### Transverse speed of sound, density, Poisson's ratio and longitudinal speed of sound of crystals with the zinc-blende structure, calculated values

This brief covers 16 crystals with the zinc-blende structure. Their transverse speed of sound, density, Poisson's ratio and longitudinal speed of sound, as listed in the table, were calculated with r2SCAN+D3(BJ) in VASP.

| crystal | transverse speed of sound (km/s) | density (g/cm³) | Poisson's ratio | longitudinal speed of sound (km/s) |
|---|---|---|---|---|
| SnC | 3.69 | 6.77 | 0.235 | 6.28 |
| BSb | 3.88 | 6.14 | 0.164 | 6.12 |
| CdTe | 1.56 | 5.74 | 0.352 | 3.26 |
| InSb | 2.01 | 5.67 | 0.285 | 3.66 |
| InAs | 2.27 | 5.61 | 0.291 | 4.19 |
| GaSb | 2.40 | 5.60 | 0.252 | 4.18 |
| CdSe | 1.63 | 5.58 | 0.376 | 3.64 |
| GaAs | 2.98 | 5.35 | 0.241 | 5.09 |
| BAs | 5.15 | 5.26 | 0.134 | 7.93 |
| InP | 2.71 | 4.77 | 0.294 | 5.01 |
| AlSb | 2.77 | 4.24 | 0.263 | 4.89 |
| GaP | 3.76 | 4.18 | 0.232 | 6.37 |
| AlAs | 3.48 | 3.75 | 0.258 | 6.10 |
| SiC | 7.97 | 3.26 | 0.156 | 12.48 |
| BP | 7.69 | 3.02 | 0.117 | 11.68 |
| AlP | 4.69 | 2.38 | 0.264 | 8.28 |

- The Poisson's ratio ranges from 0.117 for BP to 0.376 for CdSe.
- The table shows transverse speed of sound and Poisson's ratio moving in opposite directions: where the transverse speed of sound is higher, the Poisson's ratio is mostly lower.
- The tendency does not hold for AlP compared with GaAs. Although the transverse speed of sound of AlP is higher, 4.69 km/s as opposed to 2.98 km/s, its Poisson's ratio of 0.264 is higher than the 0.241 of GaAs.
- For the 3 crystals that contain boron, the Poisson's ratio averages 0.138. The remaining crystals average 0.269.
- Along GaP 0.232, GaAs 0.241, GaSb 0.252, the Poisson's ratio rises consistently as the varying element descends its group.